Properties of sheets that contain bismuth: energy above the bulk, band gap and mean nearest-neighbour distance

For 9 sheets that contain bismuth, the energy above the bulk, band gap and mean nearest-neighbour distance were computed with r2SCAN+rVV10 using VASP, and the results are given in the table.

| crystal | form | energy above the bulk (J/m²) | band gap (eV) | mean nearest-neighbour distance (Å) |
|---|---|---|---|---|
| AgBiP2Se6 | 2 layers | 0.277 | 1.77 | 2.327 |
| Bi2Se2S | single layer | 0.285 | 1.23 | 2.870 |
| Bi2Te3 | single layer | 0.295 | 1.30 | 3.097 |
| PbBi2Te4 | single layer | 0.298 | 1.31 | 3.130 |
| GaBi2SbTe6 | single layer | 0.306 | 0.41 | 2.906 |
| Ge2BiSb3Te8 | single layer | 0.314 | 0.55 | 2.951 |
| BiSbTeSe2 | 2 layers | 0.315 | 0.91 | 2.902 |
| GeBi2Se4 | single layer | 0.336 | 0.23 | 2.814 |
| GeBiSbSe4 | single layer | 0.356 | 0.19 | 2.786 |

At 1.77 eV, AgBiP2Se6 has the largest band gap in the table, and GeBiSbSe4, at 0.19 eV, has the smallest. There is a general tendency for the energy above the bulk to be lower when the band gap is larger. Compared with Bi2Se2S, PbBi2Te4 has a larger band gap (1.31 eV versus 1.23 eV) but a higher energy above the bulk (0.298 J/m² versus 0.285 J/m²), contrary to the general pattern.